# A table of density of states near the Fermi level, mean nearest-neighbour distance and density for crystals that contain rhenium

This table lists the density of states near the Fermi level, mean nearest-neighbour distance and density of 11 crystals that contain rhenium. All values were calculated with PBEsol in VASP 6.6.1.

```
crystal                DOS within 0.2 eV of the Fermi level (states/eV per atom)  mean nearest-neighbour distance (Å)  density (g/cm³)
NiReGe (half-Heusler)                                                      1.587                                2.420            12.09
CrRe2 (P-3m1)                                                              1.031                                2.627            17.14
TiRe7 (P2/m)                                                               0.872                                2.622            19.14
Ir5Re3 (Pmm2)                                                              0.709                                2.684            22.22
ReW3 (Immm)                                                                0.637                                2.704            19.82
ReO2 (rutile)                                                              0.631                                1.952            11.23
Cu2IrReN6 (R-3)                                                            0.599                                1.943             9.64
MgTaZnRe (F-43m)                                                           0.491                                2.731            12.09
CrReS6 (P4/m)                                                              0.452                                2.161             4.71
Re3N (P-6m2)                                                               0.442                                2.284            19.60
ZnReN2 (P6_3/mmc)                                                          0.249                                2.157            11.04
```

Which crystal has the largest mean nearest-neighbour distance? It is MgTaZnRe, at 2.731 Å. The smallest belongs to Cu2IrReN6, at 1.943 Å. A rough rule holds in this set. A higher density tends to come with a larger mean nearest-neighbour distance. Treat it as a tendency only. The trend does not hold for every pair. Compare Re3N with MgTaZnRe. The density of Re3N is 19.60 g/cm³, that of MgTaZnRe is 12.09 g/cm³. But the mean nearest-neighbour distance of Re3N is smaller, at 2.284 Å against 2.731 Å.